Crystals of space group P3m1 that contain tin: density and mean nearest-neighbour distance

Below are 9 crystals of space group P3m1 that contain tin with their density and mean nearest-neighbour distance, calculated with TPSS using VASP. The mean atomic mass is set by the formula alone, not by the calculations.

| crystal | density (g/cm³) | mean atomic mass (u) | mean nearest-neighbour distance (Å) |
|---|---|---|---|
| Ag2AuSn | 11.4 | 132.9 | 2.91 |
| Si3Sn | 3.6 | 50.7 | 2.43 |
| CaGaSnH | 4.7 | 57.4 | 2.16 |
| Ge5Sn | 5.2 | 80.3 | 2.52 |
| In4Au3Sn2 | 9.7 | 143.1 | 2.87 |
| K2GeSnSb2 | 4.1 | 85.5 | 3.07 |
| SiGe3Sn2 | 5.0 | 80.6 | 2.57 |
| Si3GeSnC3 | 4.6 | 39.0 | 1.99 |
| ZnSnN2 | 6.3 | 53.0 | 2.06 |

K2GeSnSb2 has the largest mean nearest-neighbour distance in the table, at 3.07 Å. Si3GeSnC3 has the smallest mean nearest-neighbour distance, at 1.99 Å. On the whole, the mean atomic mass and the mean nearest-neighbour distance rise together, though not in every case. The tendency does not hold for In4Au3Sn2 and K2GeSnSb2. With 143.1 u, In4Au3Sn2 has a higher mean atomic mass than K2GeSnSb2 (85.5 u), while its mean nearest-neighbour distance, 2.87 Å, is smaller than that of K2GeSnSb2 (3.07 Å).